# Crystals that contain silicon: effective hole mass, effective electron mass and band gap

For 6 crystals that contain silicon, we calculated the effective hole mass, effective electron mass and band gap with PBE+D3 in GPAW, and the results are gathered in the table below. The crystal structures were not relaxed with the same method. That step had already been done with PBE. The mean atomic mass is not a calculated result. It follows directly from the chemical formula.

| crystal | hole mass (mₑ) | mean atomic mass (u) | electron mass (mₑ) | band gap (eV) |
|---|---|---|---|---|
| SiGeS4 (P2_1) | 1.6 | 38 | 1.3 | 1.84 |
| Si3N4 (P31c) | 1.4 | 20 | 0.7 | 4.68 |
| Si5SnC6 (P3m1) | 0.6 | 28 | 0.5 | 0.93 |
| SiO2 (Pbcn) | 1.1 | 20 | 0.4 | 5.05 |
| SiC (P6_3mc) | 0.6 | 20 | 0.4 | 2.28 |
| MgSiP2 (I-42d) | 0.3 | 29 | 0.3 | 1.41 |

There is a general tendency for the effective hole mass to be larger in crystals whose effective electron mass is larger. An exception appears with Si5SnC6 and SiO2. The effective hole mass of Si5SnC6 is smaller (0.6 mₑ, against 1.1 mₑ for SiO2), even though Si5SnC6 has the larger effective electron mass (0.5 mₑ, against 0.4 mₑ).

Band gaps calculated with PBE+D3 are usually smaller than measured ones.